Table of surface energy and mean nearest-neighbour distance for films that contain barium

We consider 6 films that contain barium. For each of them, surface energy and mean nearest-neighbour distance were calculated with PET-OMat-S, using UPET.

```
crystal         crystal structure    film  surface energy (J/m²)  mean nearest-neighbour distance (Å)
BaSi2(001)                 P4_332   5.0 Å                  0.530                                 2.67
BaNiCuAs2(100)              I-4m2   8.4 Å                  0.507                                 2.55
BaMn2As2(101)              I4/mmm   3.7 Å                  0.861                                 2.56
CsBaI3(010)                  Pnma  10.5 Å                  0.146                                 3.48
Ba3SbN(11-20)            P6_3/mmc   7.6 Å                  0.310                                 2.85
BaCeO3(001)                  Pnma  12.4 Å                  0.762                                 2.31
```

There is a general trend between the mean nearest-neighbour distance and the surface energy. It is not strict, but a larger mean nearest-neighbour distance mostly means a lower surface energy. BaSi2(001) and BaNiCuAs2(100) run against this tendency. Although BaSi2(001) has the larger mean nearest-neighbour distance (2.67 Å, compared with 2.55 Å for BaNiCuAs2(100)), its surface energy of 0.530 J/m² is higher than the 0.507 J/m² of BaNiCuAs2(100). The highest surface energy in the table belongs to BaMn2As2(101), at 0.861 J/m². The lowest belongs to CsBaI3(010), at 0.146 J/m². The mean nearest-neighbour distance hardly separates BaNiCuAs2(100) from BaMn2As2(101): 2.55 Å against 2.56 Å. The surface energy separates them clearly: 0.507 J/m² against 0.861 J/m².